The table below lists the density and volume per atom of 13 crystals that contain gallium, calculated with rev-vdW-DF2 in CP2K. Mean atomic masses were derived from the formulas, not obtained from the calculations.

| crystal | structure | density (g/cm³) | volume per atom (Å³) | mean atomic mass (u) |
|---|---|---|---|---|
| AlGaAsN | P3m1 | 4.5 | 17.1 | 46 |
| Sc2AlGaN4 | P2/m | 4.9 | 10.2 | 30 |
| AlGaSbAs | Pmm2 | 4.5 | 26.8 | 73 |
| Ga2SbAs | P-4m2 | 5.2 | 27.0 | 84 |
| AlGaBiSb | Pmm2 | 5.6 | 31.7 | 107 |
| Ga2PN | P-6m2 | 4.2 | 18.0 | 46 |
| ScAl4GaN6 | Cm | 3.7 | 11.3 | 26 |
| GaC | P6_3/mmc | 5.3 | 12.8 | 41 |
| AlGaSbP | Pmm2 | 4.1 | 25.1 | 62 |
| GaAuCl4 | C2/m | 4.8 | 23.5 | 68 |
| GaB5As3P3 | P3m1 | 4.3 | 14.1 | 37 |
| AlGaIn2As2P2 | Fmm2 | 4.5 | 24.9 | 67 |
| GaInSbP | R3m | 5.0 | 28.2 | 84 |

Of all entries, AlGaBiSb has the largest volume per atom at 31.7 Å³, while Sc2AlGaN4 has the smallest at 10.2 Å³. By and large, volume per atom increases along with mean atomic mass across these crystals.

Compare GaAuCl4 with AlGaSbP. The mean atomic mass of GaAuCl4 is higher (68 u against 62 u), yet its volume per atom (23.5 Å³) is smaller than that of AlGaSbP (25.1 Å³). For the 5 entries that contain antimony, the mean volume per atom comes to 27.8 Å³. For the rest it is 16.5 Å³.